# Crystals of space group R3m that contain phosphorus: formation energy, elastic constant C33, maximum zone-centre phonon frequency without LO shift and bulk modulus

This table gives calculated values of the formation energy, elastic constant C33, maximum zone-centre phonon frequency without LO shift and bulk modulus for 8 crystals of space group R3m that contain phosphorus. The calculations were carried out with PET-OMAD-S in UPET.

\begin{tabular}{lrrrr}
\hline
crystal & formation energy (eV/atom) & C33 (GPa) & max. phonon at Γ, no LO shift (cm⁻¹) & bulk modulus (GPa) \\
\hline
Al4GaAs2P3 & -0.4829 & 145.4 & 447.6 & 75.94 \\
In2SbP & -0.0851 & 93.1 & 291.9 & 49.89 \\
ZnIn4P4S & -0.2923 & 120.9 & 351.5 & 64.25 \\
AlBSbP & -0.0886 & 200.8 & 669.4 & 86.90 \\
In4SbP3 & -0.1337 & 107.5 & 317.0 & 55.86 \\
Ga8Bi2SbP5 & -0.1638 & 118.1 & 351.1 & 60.73 \\
Al3In2As3P2 & -0.3414 & 128.7 & 427.1 & 66.52 \\
Al4GaP5 & -0.5350 & 157.1 & 466.1 & 81.90 \\
\hline
\end{tabular}

The order of the crystals by bulk modulus matches their order by maximum zone-centre phonon frequency without LO shift in every case. Of the crystals listed, 4 contain aluminium. Their mean bulk modulus is 77.81 GPa, while the mean for all others is 57.68 GPa.